Here we collect the band gap and ionisation energy of 16 films with (010) faces. Every value was calculated with PBE, using ABINIT 10.8.3.

| crystal | crystal structure | film | band gap (eV) | ionisation energy (eV) |
|---|---|---|---|---|
| CaMgF4(010) | Cmmm | 7.1 Å | 6.010 | 8.53 |
| CaH2(010) | Pnma | 7.1 Å | 3.158 | 4.56 |
| AlH3(010) | Pnnm | 7.4 Å | 2.965 | 6.97 |
| Li2ZrO3(010) | C2/c | 13.6 Å | 2.888 | 5.38 |
| RbAlO2(010) | Pna2_1 | 8.0 Å | 2.766 | 4.55 |
| GaAl3N4(010) | Cm | 7.9 Å | 2.383 | 5.68 |
| ZrO2(010) | P2_1/c | 5.2 Å | 2.149 | 3.88 |
| Ta2O5(010) | Pmmn | 6.6 Å | 1.962 | 5.62 |
| AlGa2P2N(010) | Cm | 7.3 Å | 1.740 | 5.53 |
| AlGaInP3(010) | Cm | 8.0 Å | 1.442 | 5.47 |
| Sc2AlIn2N5(010) | Imm2 | 4.6 Å | 1.196 | 4.06 |
| Si2Ge(010) | Imm2 | 11.8 Å, H-capped | 0.982 | 4.59 |
| AlGaIn2N4(010) | Cm | 8.4 Å | 0.899 | 5.40 |
| Si2GeN4(010) | P2_1/m | 4.5 Å | 0.622 | 5.92 |
| Ga3SbP2(010) | Imm2 | 12.2 Å | 0.509 | 4.55 |
| AlGa3AsP3(010) | Cm | 5.9 Å | 0.483 | 5.40 |

- Looking down the band gap column, the largest value belongs to CaMgF4(010) (6.010 eV) and the smallest to AlGa3AsP3(010) (0.483 eV).
- Sorting by ionisation energy leaves the band gap scattered without a clear pattern.
- If we split the table, the 4 crystals that contain phosphorus come to a mean band gap of 1.043 eV, against 2.332 eV for all others.
- Li2ZrO3(010) and AlGa3AsP3(010) have nearly the same ionisation energy (5.38 eV and 5.40 eV), but their band gap differs clearly (2.888 eV against 0.483 eV).